For each of 8 crystals that contain phosphorus, the table gives the transverse speed of sound and minimum optical phonon frequency as calculated with PET-MAD-S 1.6 in UPET.

| crystal | structure | transverse speed of sound (km/s) | min. optical phonon at Γ (cm⁻¹) |
|---|---|---|---|
| Al2BAsP2 | P3m1 | 4.45 | 102 |
| InBSbP | R3m | 3.00 | 75 |
| ZnSnAsP | I2_12_12_1 | 2.67 | 79 |
| Ba2Cu2AsP | P-6m2 | 2.50 | 72 |
| BaPH | R3m | 2.38 | 140 |
| K4BeAsP | R3m | 2.03 | 49 |
| In4Sb3P | Pmm2 | 2.02 | 43 |
| HfZnP2 | R3m | 1.78 | 50 |

The highest minimum optical phonon frequency belongs to BaPH and the lowest minimum optical phonon frequency to In4Sb3P. As a tendency, a higher minimum optical phonon frequency goes with a higher transverse speed of sound. Compare BaPH with InBSbP: the minimum optical phonon frequency is 140 cm⁻¹ against 75 cm⁻¹, so higher for BaPH, while the transverse speed of sound of BaPH is lower, 2.38 km/s against 3.00 km/s.